The table below lists the volume per atom and density of 6 crystals that contain titanium, calculated with BLYP+D4 in the unnamed plane-wave code. Mean atomic masses are also listed. They follow from the formula of each crystal rather than from the calculations.

| crystal | structure | volume per atom (Å³) | mean atomic mass (u) | density (g/cm³) |
|---|---|---|---|---|
| TiTe2 | CdI2 type | 27.11 | 101.0 | 6.19 |
| TiSi2 | Fddd | 13.99 | 34.7 | 4.12 |
| TiCo | CsCl type | 13.12 | 53.4 | 6.76 |
| TiO2 | I4_1/amd | 11.54 | 26.6 | 3.83 |
| TiC | rock salt | 10.11 | 29.9 | 4.92 |
| TiB2 | P6/mmm | 8.27 | 23.2 | 4.65 |

As a rule, though not without exceptions, a larger volume per atom is accompanied by a higher mean atomic mass. The trend does not hold for all pairs. The volume per atom of TiSi2 is larger than that of TiCo (13.99 Å³ against 13.12 Å³), but its mean atomic mass is lower (34.7 u against 53.4 u). Of all crystals listed, TiTe2 shows the largest volume per atom (27.11 Å³). At the other end of the range stands TiB2, with 8.27 Å³.